The table lists maximum gap near the Fermi level and distance to the site's neighbours for 8 point defects in crystals that contain oxygen, calculated with PBEsol+U in SIESTA.

```
crystal    crystal structure                                                               defect  max. gap near the Fermi level (eV)  mean distance to neighbours (Å)
TiO2                I4_1/amd  Al-doped, +2.4% biaxial strain in the (001) plane, cell of 24 atoms                               3.446                           1.7723
CsCuO2                  Cmcm                                                             12.5% Zn                               0.700                           1.9082
InCuO2              P6_3/mmc                                           Co-doped, cell of 32 atoms                               0.524                           1.9613
ZnSnO3                   R-3                                           Ta-doped, cell of 40 atoms                               1.337                           2.0113
CdTiO3                   R-3                                                              8.33% N                               2.213                           2.0142
Li2Ti6O13               C2/m                                                              7.69% N                               2.468                           2.0733
ZrHf2TiO8               Pmm2                                                              12.5% N                               1.573                           2.0951
Li4H3BrO3             P2_1/m                                                             6.25% Co                               1.915                           2.1209
```

In this set, the distance to the site's neighbours does not follow the maximum gap near the Fermi level in any clear way. The distance to the site's neighbours spans 1.7723 Å (Al-doped TiO2) to 2.1209 Å (Li4H3BrO3 with 6.25% Co).